# Minimum direct gap and electron affinity in films with (001) faces

Listed here are 13 films with (001) faces with their minimum direct gap and electron affinity, as calculated with HSE06@PBE in GPAW 26.7.0. The structures used here had been relaxed beforehand with PBEsol, not with the method of the calculations themselves.

| crystal | crystal structure | film | minimum direct gap (eV) | electron affinity (eV) |
|---|---|---|---|---|
| PdPtSe4(001) | P2_1/c | 11.8 Å | 1.03 | 4.4 |
| Si(001) | diamond | 20.4 Å, H-capped | 1.43 | 3.7 |
| InSe(001) | Pnnm | 6.2 Å | 1.44 | 4.6 |
| Na2CdSnS4(001) | I-42m | 6.6 Å | 1.45 | 5.7 |
| MgSn2O5(001) | Cmcm | 15.3 Å | 2.76 | 5.2 |
| BaZrS3(001) | Pnma | 6.9 Å | 2.81 | 3.8 |
| LiGaO2(001) | P4_12_12 | 9.6 Å | 4.38 | 3.3 |
| Na3Ag2Cl5(001) | – | 14 Å, Ag at the surface | 4.63 | 3.7 |
| TaAlO4(001) | P2/c | 7.3 Å | 4.86 | 3.0 |
| NaH(001) | rock salt | 7.2 Å | 5.21 | 0.8 |
| CsCl(001) | rock salt | 6.9 Å | 5.90 | 0.9 |
| Na2SO4(001) | Fddd | 9.3 Å | 6.57 | 1.8 |
| KClO4(001) | Pnma | 10.9 Å | 7.66 | 1.2 |

The largest minimum direct gap in the table belongs to KClO4(001) (7.66 eV), the smallest to PdPtSe4(001) (1.03 eV). A larger minimum direct gap mostly goes with a smaller electron affinity in this table. Na2CdSnS4(001) has a larger minimum direct gap than PdPtSe4(001) (1.45 eV against 1.03 eV), yet its electron affinity is larger: 5.7 eV against 4.4 eV. MgSn2O5(001) and Si(001) depart from the tendency as well. Although MgSn2O5(001) has the larger minimum direct gap of the two (2.76 eV versus 1.43 eV), its electron affinity (5.2 eV) is larger than that of Si(001) (3.7 eV). Averaged over the 3 crystals that contain chlorine, the minimum direct gap comes to 6.06 eV, against 3.19 eV for the rest.